### Calculated bulk modulus, transverse speed of sound and longitudinal speed of sound for elemental crystals

In this experiment 10 elemental crystals were calculated with AM05 in VASP, and their bulk modulus, transverse speed of sound and longitudinal speed of sound are set out below.

```
crystal  structure  bulk modulus (GPa)  transverse speed of sound (km/s)  longitudinal speed of sound (km/s)
C          diamond                 452                              12.2                              18.053
Fe             fcc                 317                               4.5                               7.779
Rh             fcc                 301                               3.8                               6.502
Pt             fcc                 292                               1.8                               4.209
Ti             fcc                 113                               2.8                               5.856
Al             fcc                  87                               3.7                               7.041
Ge        P4_32_12                  57                               2.8                               4.505
Sn          I4/mmm                  56                               1.3                               3.122
Ca             fcc                  18                               2.3                               4.244
Sr             hcp                  12                               1.6                               2.769
```

Of the crystals in the table, C has the highest bulk modulus, at 452 GPa, and Sr the lowest, at 12 GPa. The bulk modulus and the transverse speed of sound broadly go together: crystals whose bulk modulus is higher mostly have a higher transverse speed of sound. Pt and Ge do not fit the pattern. With 292 GPa, Pt has a higher bulk modulus than Ge with 57 GPa, yet the transverse speed of sound of Pt (1.8 km/s) is lower than that of Ge (2.8 km/s).